We calculated density, mean nearest-neighbour distance and formation energy for 16 crystals that contain phosphorus. The runs used PBEsol in the unnamed plane-wave code. Results are in the table. Unlike the other columns, mean atomic mass is not a calculated value. It is set by the formula.

```json
[
  {"crystal": "In5As2PN2", "structure": "R3m", "density (g/cm³)": 5.89, "mean nearest-neighbour distance (Å)": 2.353, "formation energy (eV/atom)": 0.0769, "mean atomic mass (u)": 78},
  {"crystal": "In3AsPN", "structure": "P3m1", "density (g/cm³)": 5.66, "mean nearest-neighbour distance (Å)": 2.375, "formation energy (eV/atom)": 0.0448, "mean atomic mass (u)": 77},
  {"crystal": "Si3P4", "structure": "Fd-3m", "density (g/cm³)": 2.93, "mean nearest-neighbour distance (Å)": 2.307, "formation energy (eV/atom)": -0.0530, "mean atomic mass (u)": 30},
  {"crystal": "In3P2N", "structure": "Cmc2_1", "density (g/cm³)": 5.41, "mean nearest-neighbour distance (Å)": 2.296, "formation energy (eV/atom)": -0.0900, "mean atomic mass (u)": 70},
  {"crystal": "In5Sb2AsP2", "structure": "R3m", "density (g/cm³)": 5.37, "mean nearest-neighbour distance (Å)": 2.624, "formation energy (eV/atom)": -0.1023, "mean atomic mass (u)": 95},
  {"crystal": "Al2BiP", "structure": "R-3m", "density (g/cm³)": 5.96, "mean nearest-neighbour distance (Å)": 2.644, "formation energy (eV/atom)": -0.1040, "mean atomic mass (u)": 73},
  {"crystal": "Ga4Sb3P", "structure": "P-43m", "density (g/cm³)": 5.34, "mean nearest-neighbour distance (Å)": 2.502, "formation energy (eV/atom)": -0.1475, "mean atomic mass (u)": 84},
  {"crystal": "In6SbP5", "structure": "P3m1", "density (g/cm³)": 4.98, "mean nearest-neighbour distance (Å)": 2.568, "formation energy (eV/atom)": -0.1493, "mean atomic mass (u)": 80},
  {"crystal": "GaIn3P4", "structure": "Amm2", "density (g/cm³)": 4.65, "mean nearest-neighbour distance (Å)": 2.453, "formation energy (eV/atom)": -0.2358, "mean atomic mass (u)": 67},
  {"crystal": "AlGa4SbAs3P", "structure": "Cm", "density (g/cm³)": 4.88, "mean nearest-neighbour distance (Å)": 2.435, "formation energy (eV/atom)": -0.2957, "mean atomic mass (u)": 68},
  {"crystal": "MgSnP2", "structure": "I-42d", "density (g/cm³)": 3.43, "mean nearest-neighbour distance (Å)": 2.521, "formation energy (eV/atom)": -0.2966, "mean atomic mass (u)": 51},
  {"crystal": "AlGa4InAs3P3", "structure": "P1", "density (g/cm³)": 4.60, "mean nearest-neighbour distance (Å)": 2.401, "formation energy (eV/atom)": -0.3365, "mean atomic mass (u)": 62},
  {"crystal": "MnCo2MoP2", "structure": "Pmn2_1", "density (g/cm³)": 8.05, "mean nearest-neighbour distance (Å)": 2.259, "formation energy (eV/atom)": -0.6947, "mean atomic mass (u)": 55},
  {"crystal": "LiPSO", "structure": "P3m1", "density (g/cm³)": 2.81, "mean nearest-neighbour distance (Å)": 2.230, "formation energy (eV/atom)": -0.7717, "mean atomic mass (u)": 21},
  {"crystal": "Ba2Na3SrP3", "structure": "Amm2", "density (g/cm³)": 3.64, "mean nearest-neighbour distance (Å)": 3.038, "formation energy (eV/atom)": -0.8131, "mean atomic mass (u)": 58},
  {"crystal": "Lu4Bi3P", "structure": "Pm-3m", "density (g/cm³)": 10.54, "mean nearest-neighbour distance (Å)": 2.990, "formation energy (eV/atom)": -0.8467, "mean atomic mass (u)": 170}
]
```

The trend is positive. Crystals whose density is higher usually show a higher mean atomic mass. MnCo2MoP2 and In6SbP5 do not fit. With 8.05 g/cm³ against 4.98 g/cm³, MnCo2MoP2 has the higher density. Its mean atomic mass, 55 u, is nonetheless lower than that of In6SbP5, 80 u. The volume per atom of In6SbP5 is 26.8 Å³. For MnCo2MoP2 it is 11.4 Å³. This is why In6SbP5 is less dense, even with heavier atoms. Density equals mean atomic mass divided by volume per atom. The density of Lu4Bi3P is the highest in the set (10.54 g/cm³). The density of LiPSO is the lowest (2.81 g/cm³).